The mean nearest-neighbour distance and surface energy of films with (11-20) faces that contain carbon

Here we turn to 11 films with (11-20) faces that contain carbon. Their mean nearest-neighbour distance and surface energy, as calculated with PET-OMat-S in UPET, are listed in the table that follows.

| crystal | crystal structure | film | mean nearest-neighbour distance (Å) | surface energy (J/m²) |
|---|---|---|---|---|
| Ta2AlC(11-20) | R-3m | 7.7 Å | 2.29 | 2.447 |
| HfSiC2(11-20) | P6_3mc | 6.7 Å | 1.91 | 1.420 |
| NbVCN(11-20) | P3m1 | 4.4 Å | 2.00 | 2.613 |
| TiSiC2(11-20) | P3m1 | 4.8 Å | 1.88 | 1.990 |
| Si4C(11-20) | R3m | 5.2 Å | 2.10 | 0.973 |
| NbVC2(11-20) | P-6m2 | 6.1 Å | 1.92 | 2.734 |
| TiMoC(11-20) | P3m1 | 7.5 Å | 2.05 | 2.991 |
| Ge3C(11-20) | P-6m2 | 5.4 Å | 2.11 | 0.227 |
| GeC(11-20) | R-3m | 9.8 Å | 1.75 | 1.495 |
| Nb2CN(11-20) | P3m1 | 9.8 Å | 2.04 | 1.369 |
| MoSiC2(11-20) | R3m | 4.7 Å | 1.87 | 1.870 |

In the table, TiMoC(11-20) has the highest surface energy and Ge3C(11-20) the lowest, with values of 2.991 J/m² and 0.227 J/m² respectively. The mean nearest-neighbour distance does not appear to follow the surface energy in any clear way across this table.